# Results for crystals of four elements: Poisson's ratio, transverse speed of sound and volume per atom

For this part of the work we calculated the Poisson's ratio, transverse speed of sound and volume per atom of 15 crystals of four elements, using SevenNet-l3i5 as implemented in SevenNet 0.13.0, and the results are collected in the table below.

| crystal | Poisson's ratio | transverse speed of sound (km/s) | volume per atom (Å³) |
|---|---|---|---|
| AlCoAgPt (P4mm) | 0.41 | 1.83 | 14.24 |
| LiLaRu2O6 (P4/mmm) | 0.41 | 2.28 | 12.32 |
| LaInCu2O4 (C2/m) | 0.38 | 2.15 | 16.23 |
| MgZnAl4Se8 (F-43m) | 0.32 | 2.47 | 22.28 |
| Mg3PbTe2Se2 (Pm) | 0.41 | 1.16 | 33.82 |
| HfNbCN (C2) | 0.28 | 3.54 | 11.70 |
| TiCoNiSi6 (Imm2) | 0.35 | 3.21 | 14.04 |
| In5SbAs3P (R3m) | 0.30 | 1.98 | 30.39 |
| Al3BSb2As2 (Pmm2) | 0.32 | 2.46 | 24.23 |
| ZnCdGe2O6 (R3) | 0.33 | 2.57 | 11.15 |
| TiTaNbC3 (Pm) | 0.25 | 4.47 | 10.98 |
| HfCo2SiGe (Cmcm) | 0.38 | 2.22 | 13.93 |
| Cs2HgPBr6 (P4/mmm) | 0.30 | 1.55 | 34.55 |
| NiCuPd2Sn4 (C2/m) | 0.42 | 1.36 | 19.43 |
| AlFe3Ni3Sb (Amm2) | 0.37 | 2.39 | 12.57 |

The largest volume per atom in the table belongs to Cs2HgPBr6 (34.55 Å³), and the smallest to TiTaNbC3 (10.98 Å³). The table suggests that a higher transverse speed of sound goes, more often than not, with a smaller volume per atom. The comparison between MgZnAl4Se8 and HfCo2SiGe runs the other way. Although the transverse speed of sound of MgZnAl4Se8 is higher, at 2.47 km/s against 2.22 km/s, its volume per atom is larger, at 22.28 Å³ against 13.93 Å³. Another pair that departs from the tendency is Al3BSb2As2 and AlCoAgPt. Although the transverse speed of sound of Al3BSb2As2 is higher, at 2.46 km/s compared with 1.83 km/s, its volume per atom is larger, with 24.23 Å³ against 14.24 Å³ for AlCoAgPt.